## The density of states near the Fermi level, work function, surface energy and maximum atomic spin moment of films with (10-10) faces

I ran PBEsol calculations in the unnamed plane-wave code for 9 films with (10-10) faces, and the table below gives the density of states near the Fermi level, work function, surface energy and maximum atomic spin moment that came out of them.

```
crystal,crystal structure,film,DOS within 0.2 eV of the Fermi level (states/eV per atom),work function (eV),surface energy (J/m²),max. spin moment of an atom (μB)
CrFe2(10-10),P-3m1,6.9 Å,1.3,4.6,3.37,2.3
MnFe2(10-10),P-3m1,10.2 Å,1.2,4.2,3.16,3.0
FeCo8Ni3(10-10),P-31m,11.1 Å,1.2,4.6,2.90,2.4
Co(10-10),hcp,12.8 Å,0.9,4.9,2.69,1.8
ZrMn2(10-10),P6_3/mmc,8.4 Å,1.2,3.6,2.62,3.0
Co2Rh(10-10),P-3m1,8.9 Å,1.2,4.9,2.42,1.9
NiPd(10-10),R-3m,4.6 Å,1.7,5.0,2.04,0.9
CdCoO2(10-10),R-3m,5.3 Å,0.6,4.3,0.75,2.4
K2RhF6(10-10),P-3m1,4.9 Å,0.8,5.0,0.21,0.5
```

The maximum atomic spin moment and the work function broadly run against each other here, so that a larger maximum atomic spin moment usually comes with a smaller work function. The 3 crystals that contain iron have a mean maximum atomic spin moment of 2.6 μB, while the others average 1.8 μB.